Crystals of space group P3m1 that contain sulfur: bulk modulus and lattice parameter a

Using the unnamed code at the PBEsol level, we obtained the bulk modulus and lattice parameter a of 9 crystals of space group P3m1 that contain sulfur, as listed below.

| crystal | bulk modulus (GPa) | a (Å) |
|---|---|---|
| Zn4Te2SeS | 58.0 | 4.0934 |
| MgHgS2 | 58.4 | 4.0958 |
| Zn3Te2S | 56.1 | 4.1328 |
| Sn2PbSe2S | 56.6 | 4.1944 |
| Sn3TeSeS | 54.0 | 4.2402 |
| Cd2HgSe2S | 54.5 | 4.2506 |
| Cd4TeSe2S | 49.6 | 4.3245 |
| Cd4Te2SeS | 46.9 | 4.4023 |
| Hg4Te2SeS | 46.5 | 4.4271 |

Across the table, bulk modulus and lattice parameter a broadly move in opposite directions. One departure from this trend involves MgHgS2 and Zn4Te2SeS: although the bulk modulus of MgHgS2 is higher (58.4 GPa versus 58.0 GPa), its lattice parameter a, 4.0958 Å, is larger than that of Zn4Te2SeS, 4.0934 Å.